A table of crystals of space group P-42m and their band gaps

Below are calculated band gaps for 8 crystals of space group P-42m. The calculations used r2SCAN and ran in GPAW. A separate method, PBE, was used earlier to relax the crystal structures. One column needs no calculation. The mean atomic mass comes straight from the formula.

```
crystal     band gap (eV)  mean atomic mass (u)
Al2GaInN4           2.265                    37
Al4SbAsP2           0.912                    46
Zr2HfSnO8           4.355                    51
HfSn3O8             2.169                    55
TiSi2Ge4Sn          0.241                    64
Ga4SbAsP2           0.555                    67
In4SbAsP2           0.000                    90
Al2GaInSb4          0.547                    91
```

The band gap ranges from 0.000 eV for In4SbAsP2 up to 4.355 eV for Zr2HfSnO8. Crystals with a higher mean atomic mass mostly have a smaller band gap. The rule is not strict, though. Not every crystal fits. Zr2HfSnO8 has a higher mean atomic mass than Al2GaInN4, 51 u against 37 u. Yet its band gap is larger, 4.355 eV against 2.265 eV. The series Al4SbAsP2 0.912 eV, Ga4SbAsP2 0.555 eV, In4SbAsP2 0.000 eV swaps one element for the next one down its group. The band gap decreases at each step. 4 crystals in the table contain antimony. Their mean band gap is 0.504 eV. For the rest, it is 2.258 eV.